Data on films that contain lutetium: ionisation energy, surface energy, band gap and mean nearest-neighbour distance

All ionisation energy, surface energy, band gap and mean nearest-neighbour distance values for the 14 films that contain lutetium below were calculated in VASP 6.6.1 at the r2SCAN level.

```
crystal           crystal structure    film  ionisation energy (eV)  surface energy (J/m²)  band gap (eV)  mean nearest-neighbour distance (Å)
LuPO4(110)                 I4_1/amd   7.2 Å                    7.79                   1.14           5.18                                1.657
LuVO4(001)                   I4_1/a  11.0 Å                    7.75                   0.86           2.90                                1.811
LuOF(0001)                     R-3m  18.6 Å                    6.76                   1.20           5.11                                2.265
LuAgSe2(001)             P2_12_12_1  20.1 Å                    6.08                   0.53           1.65                                2.674
NaLuS2(11-20)                  R-3m   3.9 Å                    6.00                   0.76           3.56                                2.575
LaLuO3(100)                  P2_1/m  11.9 Å                    5.44                   0.84           3.74                                2.227
LuInO3(10-11)                   R-3   9.2 Å                    5.27                   1.95           2.18                                2.103
KLuS2(11-20)                   R-3m   8.0 Å                    4.93                   0.73           3.02                                2.721
Lu2S3(0001)                    R-3c   6.0 Å                    4.88                   1.03           2.32                                2.511
LaLuY2O6(010)                    Cm   3.6 Å                    4.75                   1.19           3.15                                2.142
LuZnCuAs2(11-20)               P3m1   4.0 Å                    4.69                   0.77           1.41                                2.479
LuYO3(11-20)                   P3m1   7.3 Å                    4.56                   1.63           3.12                                2.146
CsLuS2(11-20)                  R-3m   8.1 Å                    4.41                   0.53           2.87                                2.811
LuScAlN3(010)                  Imm2   4.5 Å                    3.45                   1.00           1.47                                2.104
```

Of all the crystals in the table, CsLuS2(11-20) shows the largest mean nearest-neighbour distance (2.811 Å) and LuPO4(110) the smallest (1.657 Å). The mean nearest-neighbour distance and the surface energy tend to move in opposite directions: where the mean nearest-neighbour distance is larger, the surface energy is mostly lower. The tendency does not hold for every pair. LuOF(0001) has the larger mean nearest-neighbour distance (2.265 Å against 1.811 Å for LuVO4(001)), yet its surface energy of 1.20 J/m² is higher than that of LuVO4(001), at 0.86 J/m². Lu2S3(0001) and LaLuO3(100) likewise depart from the tendency, since Lu2S3(0001) has the larger mean nearest-neighbour distance (2.511 Å versus 2.227 Å) while its surface energy of 1.03 J/m² is higher than the 0.84 J/m² found for LaLuO3(100). LuYO3(11-20) and LuScAlN3(010) nearly match in mean nearest-neighbour distance, at 2.146 Å and 2.104 Å, but not in surface energy, where they give 1.63 J/m² and 1.00 J/m².